# Calculated maximum zone-centre phonon frequency without LO shift, mean nearest-neighbour distance and band gap for crystals of three elements

The table below lists 10 crystals of three elements. For each crystal it gives the maximum zone-centre phonon frequency without LO shift, mean nearest-neighbour distance and band gap. All values were calculated with PBEsol in VASP 6.6.1. Keep in mind that PBEsol tends to give band gaps that are too small. Measured band gaps are usually larger.

```
crystal      structure  max. phonon at Γ, no LO shift (cm⁻¹)  mean nearest-neighbour distance (Å)  band gap (eV)
Cd3TeSe2        I4/mmm                                144.53                                2.794            0.0
Zn3CdTe4          P3m1                                193.16                                2.651            0.9
TaNbIr2         P4/mmm                                225.53                                2.781            0.0
TiTaGe2           Pmmm                                226.08                                2.756            0.0
HfRuSi    half-Heusler                                237.06                                2.586            0.0
SrCaF4          P4/nmm                                404.85                                2.412            6.9
Al12CuRu          Amm2                                424.53                                2.559            0.0
CaBe2P2          P-3m1                                521.52                                2.349            0.6
BaAl2C2          P-3m1                                542.10                                2.267            0.0
YAlN2         I4_1/amd                                634.32                                2.041            1.0
```

The maximum zone-centre phonon frequency without LO shift is highest for YAlN2. Its value is 634.32 cm⁻¹. The maximum zone-centre phonon frequency without LO shift is lowest for Cd3TeSe2. Its value is 144.53 cm⁻¹. There is a tendency in the table. Crystals with a higher maximum zone-centre phonon frequency without LO shift generally show a smaller mean nearest-neighbour distance. It holds for most crystals, but not necessarily for all. The trend has exceptions, and TaNbIr2 and Zn3CdTe4 are one example. TaNbIr2 has a higher maximum zone-centre phonon frequency without LO shift than Zn3CdTe4 (225.53 cm⁻¹ versus 193.16 cm⁻¹). Still, the mean nearest-neighbour distance of TaNbIr2 is larger (2.781 Å versus 2.651 Å). Some crystals contain aluminium. There are 3 of them. On average, their maximum zone-centre phonon frequency without LO shift is 533.65 cm⁻¹. For the others, the average is 278.96 cm⁻¹.